# Formation energy, density and mean nearest-neighbour distance of crystals of space group C222

Below are 9 crystals of space group C222. Their formation energy, density and mean nearest-neighbour distance were calculated with PET-OMat-S. The program was UPET 0.3.1. The mean atomic mass comes from the formula alone. No calculation was needed for it.

| crystal | formation energy (eV/atom) | mean atomic mass (u) | density (g/cm³) | mean nearest-neighbour distance (Å) |
|---|---|---|---|---|
| ZrHfSn2S8 | -0.800 | 63.6 | 4.0 | 2.5526 |
| Ta2MoSi6 | -0.460 | 69.6 | 8.1 | 2.5618 |
| Zr2CrSi6 | -0.373 | 44.8 | 4.9 | 2.5370 |
| Cr2MoSi6 | -0.353 | 40.9 | 5.4 | 2.4794 |
| GaGe2Sb3Se8 | -0.170 | 86.6 | 5.6 | 2.7591 |
| AuPdSn8 | -0.169 | 125.3 | 8.1 | 2.8472 |
| CoAuSn8 | -0.086 | 120.6 | 8.2 | 2.7328 |
| CuAuSn8 | -0.039 | 121.0 | 7.9 | 2.8150 |
| Cr3Si4As2 | -0.016 | 46.5 | 6.0 | 2.5014 |

Crystals with a higher mean atomic mass mostly have a higher density as well. The tendency does not hold for ZrHfSn2S8 and Cr2MoSi6. The mean atomic mass of ZrHfSn2S8 is 63.6 u, that of Cr2MoSi6 is 40.9 u. The density of ZrHfSn2S8 is 4.0 g/cm³, that of Cr2MoSi6 is 5.4 g/cm³, so it is lower for ZrHfSn2S8. ZrHfSn2S8 is less dense than Cr2MoSi6 even with heavier atoms. Density is the mean atomic mass divided by the volume per atom. The volume per atom is 26.3 Å³ for ZrHfSn2S8 and 12.5 Å³ for Cr2MoSi6. The volume difference is what makes ZrHfSn2S8 less dense.